Work function and maximum atomic spin moment for a set of films that contain manganese

Below are 6 films that contain manganese with their work function and maximum atomic spin moment, as calculated using GPAW with WC. The crystal structures had been relaxed with PBE before these calculations.

| crystal | crystal structure | film | work function (eV) | max. spin moment of an atom (μB) |
|---|---|---|---|---|
| NbMnGe4(100) | – | 8 Å, Ge at the surface | 4.526 | 2.071 |
| NbMnGe2Pb2(100) | – | 8 Å, Pb at the surface | 4.309 | 2.528 |
| Mn2AlGa(110) | Pmmm | 13.0 Å | 4.643 | 2.865 |
| Mn2Fe3(001) | – | 7 Å, Mn at the surface | 3.893 | 3.402 |
| Mn3Bi2As(10-10) | – | 11 Å, As at the surface | 4.603 | 3.517 |
| MnBi(10-10) | – | 11 Å, Bi at the surface | 4.348 | 3.532 |

Maximum atomic spin moment ranges from 2.071 μB for NbMnGe4(100) up to 3.532 μB for MnBi(10-10). Sorting by maximum atomic spin moment does not bring the work functions into any recognisable pattern.